# Table of maximum atomic spin moment and gap between filled and empty levels for point defects in crystals that contain oxygen

The table lists the maximum atomic spin moment and gap between filled and empty levels of 7 point defects in crystals that contain oxygen, calculated with HSE06 in VASP 6.6.1. All calculations start from structures previously relaxed with r2SCAN+rVV10.

| crystal | crystal structure | defect | max. spin moment of an atom (μB) | gap between filled and empty levels (eV) |
|---|---|---|---|---|
| PbO | P4/nmm | In-doped, cell of 32 atoms | 0.28 | 1.299 |
| SrBi2O4 | C2/m | P-doped, cell of 28 atoms | 0.35 | 1.445 |
| CuSiO3 | Pmma | 12.5% Sn | 0.75 | 3.473 |
| MoO3 | Pnma | 12.5% Mn | 1.17 | 1.816 |
| NiH2O2 | P-3m1 | H vacancy, cell of 44 atoms | 1.73 | 0.000 |
| HgO | P3_221 | Co-doped, cell of 24 atoms | 2.67 | 1.492 |
| CrClO | Pmmn | O vacancy, cell of 23 atoms | 2.93 | 1.685 |

In the table, the H vacancy in NiH2O2 has the smallest gap between filled and empty levels, 0.000 eV, and CuSiO3 with 12.5% Sn the largest, 3.473 eV. The maximum atomic spin moment does not follow the gap between filled and empty levels in any clear way.